### Maximum shift of a host atom and outward shift of the neighbours, computed for aluminium vacancies

Values of maximum shift of a host atom and outward shift of the neighbours for 10 aluminium vacancies are given below. They were computed with VASP using PBE+D3(BJ).

```
crystal,crystal structure,defect,max. shift of a host atom (Å),mean outward shift of neighbours (Å)
Al2TeSe,R3m,"Al vacancy (next to 1 Al and 3 Te), cell of 27 atoms",1.055,-0.66
Al4Te2SeS,P3m1,"Al vacancy (site 1 of 4), cell of 31 atoms",0.956,-0.56
Al3Ga5Se6S2,P3m1,"Al vacancy (site 2 of 3), cell of 47 atoms",1.257,-0.67
Al4SeS3,P3m1,"Al vacancy (site 3 of 4), cell of 31 atoms",1.253,-0.63
Al4Se3S,P3m1,"Al vacancy (site 1 of 4), cell of 31 atoms",1.151,-0.66
Al4TeSeS2,P3m1,"Al vacancy (site 2 of 4), cell of 31 atoms",0.496,0.04
Al2SeS,R3m,"Al vacancy (next to 1 Al and 3 Se), cell of 27 atoms",1.117,-0.69
Al2GaB3N6,Cm,"Al vacancy (4-fold site), cell of 35 atoms",0.218,0.16
AlPd4RuI2,I4/mmm,"Al vacancy, cell of 31 atoms",0.129,-0.06
AlAs,zinc blende,"Al vacancy, cell of 31 atoms",0.193,-0.19
```

- The largest maximum shift of a host atom in the table is that of the Al vacancy in Al3Ga5Se6S2 (1.257 Å), the smallest that of the Al vacancy in AlPd4RuI2 (0.129 Å).
- Outward shift of the neighbours and maximum shift of a host atom tend to move in opposite directions across the table.
- The tendency does not hold for the Al vacancy in Al4SeS3 compared with the Al vacancy in Al2SeS. Although the Al vacancy in Al4SeS3 has the larger outward shift of the neighbours (−0.63 Å, against −0.69 Å for the Al vacancy in Al2SeS), its maximum shift of a host atom of 1.253 Å is larger than the 1.117 Å of the Al vacancy in Al2SeS.
- The 7 crystals that contain selenium have a mean maximum shift of a host atom of 1.041 Å. For the others, the mean is 0.180 Å.